These are my r2SCAN results from GPAW 26.7.0 for 15 point defects in crystals that contain cadmium, listing the maximum gap near the Fermi level and change in volume per atom of each.

| crystal | crystal structure | defect | max. gap near the Fermi level (eV) | change in volume (%) |
|---|---|---|---|---|
| MgZnCd2Se4 | Amm2 | Al-doped, cell of 32 atoms | 1.5 | 0.43 |
| MgCd3Se2S2 | Cmm2 | In-doped, cell of 32 atoms | 1.5 | 1.72 |
| Mg2CdSe2S | Cmc2_1 | 25% As | 1.4 | 0.42 |
| CdTe | zinc blende | 25% Si | 1.3 | −6.47 |
| Cd4Se3S | P-43m | In-doped, cell of 32 atoms | 1.0 | 1.11 |
| CdP2 | I4_122 | 12.5% Ag | 0.9 | −0.78 |
| CdPbTeS | R3m | Bi-doped, cell of 28 atoms | 0.5 | 0.33 |
| CdSe | wurtzite | 12.5% Sb | 0.5 | 2.15 |
| ZnCdO2 | P3m1 | 11.1% Mg | 0.5 | 0.12 |
| Cd4Te3Se | Amm2 | 25% Ga | 0.4 | −1.01 |
| ZnCdSeS | P3m1 | 25% In | 0.4 | 5.40 |
| CdCu2SnTe4 | I-42m | 25% S | 0.4 | −8.07 |
| Zn5CdSe3S3 | P3m1 | 20% Ga | 0.3 | 3.71 |
| CdCu2SnS4 | I-42m | P-doped, cell of 32 atoms | 0.3 | 0.11 |
| Cd3Hg2Te5 | R3m | Sb-doped, cell of 30 atoms | 0.2 | −0.36 |

The maximum gap near the Fermi level tells you little about the change in volume per atom in this table. I don't see a consistent pattern. Of all the entries, ZnCdSeS with 25% In comes out with the largest change in volume per atom (5.40 %), while the smallest change in volume per atom belongs to CdCu2SnTe4 with 25% S (−8.07 %).